Calculated band gap and ionisation energy are given below for 15 films with (001) faces that contain oxygen. All values were obtained with HSE06@PBE using GPAW. Before these calculations, the structures had been relaxed using PBEsol.

\begin{tabular}{lrrrr}
\hline
crystal & crystal structure & film & band gap (eV) & ionisation energy (eV) \\
\hline
SiGeO4(001) & P2\_1/c & 4.7 Å & 6.3 & 9.588 \\
LaNbO4(001) & I4\_1/a & 8.6 Å & 6.0 & 8.024 \\
ZnWO4(001) & P2/c & 4.9 Å & 5.8 & 9.111 \\
HfGeO4(001) & I4\_1/a & 10.5 Å & 5.6 & 8.867 \\
YNbO4(001) & P2/c & 7.9 Å & 5.6 & 8.392 \\
NbGaO4(001) & C2/m & 18.9 Å & 5.3 & 8.101 \\
SiO2(001) & P4\_32\_12 & 5.3 Å & 5.2 & 8.983 \\
ZrO2(001) & rutile & 8.1 Å & 5.0 & 6.388 \\
CaMgO4(001) & P2\_1/c & 5.2 Å & 5.0 & 6.028 \\
Li2HIO(001) & Pnma & 13.0 Å & 4.8 & 6.524 \\
Al2O3(001) & C2/m & 21.9 Å & 4.7 & 7.933 \\
TeO2(001) & P4\_32\_12 & 7.4 Å & 4.5 & 6.957 \\
CaO(001) & rock salt & 9.6 Å & 4.3 & 5.303 \\
BaLa2ZrO6(001) & P2\_1/c & 9.0 Å & 4.0 & 5.417 \\
BaO(001) & rock salt & 14.0 Å & 3.3 & 4.260 \\
\hline
\end{tabular}

Of the crystals listed, SiGeO4(001) has the largest band gap (6.3 eV) and BaO(001) the smallest (3.3 eV). There is a broad tendency for the ionisation energy and the band gap to rise together, with some exceptions. SiO2(001) does not follow this pattern: its ionisation energy is higher than that of LaNbO4(001) (8.983 eV against 8.024 eV), yet its band gap is smaller (5.2 eV against 6.0 eV). The ionisation energy of LaNbO4(001), 8.024 eV, is close to that of Al2O3(001), 7.933 eV. Their band gap, however, is quite different, at 6.0 eV and 4.7 eV.